This table holds calculated mean nearest-neighbour distance and band gap of 10 crystals of space group C2. Method: PBE, program: CP2K.

\begin{tabular}{lrr}
\hline
crystal & mean nearest-neighbour distance (Å) & band gap (eV) \\
\hline
YAlSi2O7 & 1.7135 & 4.789 \\
Li4YTaO6 & 2.0498 & 4.081 \\
Si3SeO8 & 1.6461 & 3.650 \\
Li4YNbO6 & 2.0636 & 3.417 \\
Li4YVO6 & 1.9881 & 1.819 \\
ScAlN2 & 2.0828 & 0.933 \\
Si11Ge & 2.3687 & 0.642 \\
Ti2VCN2 & 2.0655 & 0.000 \\
Cu3Pt7 & 2.7072 & 0.000 \\
AlGa2In4As7 & 2.5591 & 0.000 \\
\hline
\end{tabular}

Mean nearest-neighbour distance ranges from 1.6461 Å for Si3SeO8 to 2.7072 Å for Cu3Pt7. A smaller mean nearest-neighbour distance is mostly found in crystals whose band gap is larger. Si11Ge does not fit this trend. Its band gap is larger than that of Ti2VCN2 (0.642 eV against 0.000 eV), yet its mean nearest-neighbour distance is larger (2.3687 Å against 2.0655 Å).

With PBE, band gaps usually come out smaller than measured.